Change in volume per atom and distance to the site's neighbours of point defects in crystals that contain nitrogen

For 10 point defects in crystals that contain nitrogen we computed the change in volume per atom and distance to the site's neighbours with CHGNet 0.3.0+D3(BJ) in the chgnet package, and the results are collected in the table.

| crystal | crystal structure | defect | change in volume (%) | mean distance to neighbours (Å) |
|---|---|---|---|---|
| Al5GaP2N4 | P31m | 20% Pb | 10.82 | 2.651 |
| Sc2Al2InN5 | C2/m | Si-doped, cell of 30 atoms | 6.48 | 2.475 |
| GaInN2 | P-4m2 | Hg-doped, cell of 32 atoms | 2.68 | 2.245 |
| ScAl2GaN4 | Pm | Cd-doped, cell of 32 atoms | 2.48 | 2.249 |
| NaNO3 | R-3c | 12.5% Si | 1.98 | 1.577 |
| MgGeN2 | R-3m | Ag-doped, cell of 28 atoms | 1.91 | 2.331 |
| Ge3N4 | Fd-3m | 12.5% C | 1.75 | 1.983 |
| GaN | wurtzite | 5.56% Au | 1.51 | 2.200 |
| Si3N4 | P6_3/m | C-doped, cell of 28 atoms | 0.92 | 1.760 |
| SiGe2Sn3N8 | C2/m | Sb-doped, cell of 28 atoms | 0.41 | 2.104 |

There is a tendency in the table: a larger change in volume per atom mostly comes with a larger distance to the site's neighbours. An example that breaks the trend is NaNO3 with 12.5% Si, which has a larger change in volume per atom than GaN with 5.56% Au (1.98 % and 1.51 %) but a distance to the site's neighbours that is smaller (1.577 Å and 2.200 Å). The distance to the site's neighbours spans the range from 1.577 Å for NaNO3 with 12.5% Si to 2.651 Å for Al5GaP2N4 with 20% Pb.